The table lists electron affinity, minimum direct gap and ionisation energy for 7 films with (010) faces that contain oxygen. All values were calculated with PBEsol in SIESTA 5.4.2. The crystal structures were relaxed beforehand with r2SCAN.

| crystal | crystal structure | film | electron affinity (eV) | minimum direct gap (eV) | ionisation energy (eV) |
|---|---|---|---|---|---|
| Nb2O5(010) | Pmmn | 19.3 Å | 4.615 | 1.8 | 5.73 |
| SiO2(010) | Cc | 8.7 Å | 4.786 | 1.7 | 6.46 |
| LaLuY2O6(010) | Cm | 3.6 Å | 1.442 | 3.0 | 4.40 |
| TaVO5(010) | P2_1/m | 9.3 Å | 5.091 | 1.1 | 6.15 |
| HfO2(010) | Pca2_1 | 15.0 Å | 3.331 | 3.7 | 6.99 |
| ZnPbO2(010) | P2_1/m | 5.5 Å | 2.359 | 2.6 | 4.84 |
| ZrSiGe2O8(010) | Cmmm | 9.6 Å | 5.068 | 1.7 | 6.78 |

Mostly, the electron affinity is smaller in crystals whose minimum direct gap is larger. The tendency does not always hold. For HfO2(010), the minimum direct gap is larger than for LaLuY2O6(010) (3.7 eV against 3.0 eV), and still its electron affinity is larger (3.331 eV against 1.442 eV).